# Computed formation energy, lattice parameter a, minimum direct gap and density of crystals with the half-Heusler structure

The table lists 6 crystals with the half-Heusler structure with their formation energy, lattice parameter a, minimum direct gap and density, calculated with mBEEF in VASP 6.6.1.

| crystal | formation energy (eV/atom) | a (Å) | minimum direct gap (eV) | density (g/cm³) |
|---|---|---|---|---|
| ScPdSb | -1.22 | 6.32 | 1.197 | 7.2 |
| ScPdAs | -1.17 | 6.09 | 0.620 | 6.7 |
| ZrRhAs | -1.20 | 6.04 | 1.498 | 8.1 |
| HfRhAs | -1.13 | 5.99 | 0.534 | 11.0 |
| ScPdP | -1.10 | 5.98 | 1.241 | 5.7 |
| TiRhAs | -1.05 | 5.82 | 1.785 | 7.6 |

- Comparing any two crystals, the one with the higher formation energy usually has the smaller lattice parameter a.
- ScPdAs and ZrRhAs go against this tendency: ScPdAs has the higher formation energy (-1.17 eV/atom against -1.20 eV/atom), yet its lattice parameter a, 6.09 Å, is larger than that of ZrRhAs, 6.04 Å.
- Among these crystals, TiRhAs has the smallest lattice parameter a, 5.82 Å, while that of ScPdSb is largest, 6.32 Å.